## Computed effective hole mass, elastic constant C11 and shear modulus for crystals that contain antimony

This table covers 9 crystals that contain antimony. For each crystal it gives the effective hole mass, elastic constant C11 and shear modulus. The values come from calculations with PBE+D3 in CP2K 2026.2.

```
crystal,hole mass (mₑ),C11 (GPa),shear modulus (GPa)
LiSbSe2 (R-3m),0.67,90.0,27.46
AuSbSeS (R3m),0.53,46.7,5.68
Cs2AgSbBr6 (Fm-3m),0.37,44.3,11.52
BiSb3S6 (R3m),0.28,94.8,22.33
Al3SbAsP (P3m1),0.25,121.8,38.12
Al4SbAs3 (P-43m),0.20,99.2,38.00
Al2SbAs (R3m),0.19,110.3,34.75
Al3Sb2As (I-4m2),0.18,107.6,33.23
GaBSbAs (R3m),0.14,156.5,57.25
```

The effective hole mass and the elastic constant C11 tend to move in opposite directions. There may be exceptions. Compare LiSbSe2 with Cs2AgSbBr6. LiSbSe2 has an effective hole mass of 0.67 mₑ, Cs2AgSbBr6 one of 0.37 mₑ. Still, LiSbSe2 has a higher elastic constant C11, with 90.0 GPa against 44.3 GPa.

Al3SbAsP and Al3Sb2As are another exception. Al3SbAsP has the larger effective hole mass, with 0.25 mₑ against 0.18 mₑ. Yet its elastic constant C11 of 121.8 GPa is higher than that of Al3Sb2As, which is 107.6 GPa. Group the crystals by whether they contain arsenic. There are 5 that do, with a mean effective hole mass of 0.19 mₑ. The others have a mean effective hole mass of 0.46 mₑ. The effective hole mass ranges from 0.14 mₑ for GaBSbAs to 0.67 mₑ for LiSbSe2.